The table lists 6 crystals that contain fluorine with their band gap and density. All values come from LDA calculations run in CP2K 2026.2.

| crystal | band gap (eV) | density (g/cm³) |
|---|---|---|
| Ca2Mg2OF6 (Pmmn) | 4.47 | 3.2 |
| CsCdF3 (cubic perovskite) | 3.04 | 5.8 |
| Ni2NF (P-4m2) | 0.00 | 6.5 |
| Mg2MoN2F (P-6m2) | 0.00 | 4.7 |
| Sb4N3F3 (C2/m) | 0.00 | 6.5 |
| Cu6I3Br2F (P31m) | 0.00 | 5.9 |

The band gap and the density tend to go opposite ways. A larger band gap usually comes with a lower density. There can be exceptions. CsCdF3 and Mg2MoN2F break the pattern. The band gap of CsCdF3 is larger: 3.04 eV against 0.00 eV. But its density is higher: 5.8 g/cm³ against 4.7 g/cm³.

With LDA, the calculated band gaps usually come out smaller than measured.